We calculated the formation energy and band gap of 13 crystals of space group Amm2 that contain fluorine with PBEsol, using VASP 6.6.1, and the results are collected in the table.

\begin{tabular}{lrr}
\hline
crystal & formation energy (eV/atom) & band gap (eV) \\
\hline
BaSrPb2HF7 & -2.75 & 3.17 \\
Sr3CaHF7 & -3.53 & 4.83 \\
SnPbPF & -0.61 & 0.00 \\
PSe2F & -0.43 & 0.00 \\
Sr3MgHF7 & -3.35 & 4.09 \\
SbSe2F & -0.47 & 0.00 \\
Cs3Mn2CrF12 & -2.67 & 0.00 \\
NaLiMg2F6 & -3.24 & 6.91 \\
BaSr3HF7 & -3.50 & 4.59 \\
Ag2BrF & -0.57 & 0.00 \\
Na2AlGaF8 & -3.03 & 5.63 \\
ScNbF8 & -3.37 & 4.20 \\
Mg3CdF8 & -3.18 & 4.78 \\
\hline
\end{tabular}

No crystal in the table exceeds PSe2F in formation energy, which reaches −0.43 eV/atom there, and none falls below Sr3CaHF7, at −3.53 eV/atom. The band gap and the formation energy tend to run against each other. Where the band gap is larger, the formation energy is mostly lower.

The tendency does not always hold. For Na2AlGaF8 the band gap is 5.63 eV, for ScNbF8 it is 4.20 eV. The formation energy of Na2AlGaF8 is −3.03 eV/atom, which is higher than the −3.37 eV/atom of ScNbF8. Grouping by whether they contain strontium, we find a mean formation energy of −3.28 eV/atom for the 4 that do and −1.95 eV/atom for those that do not.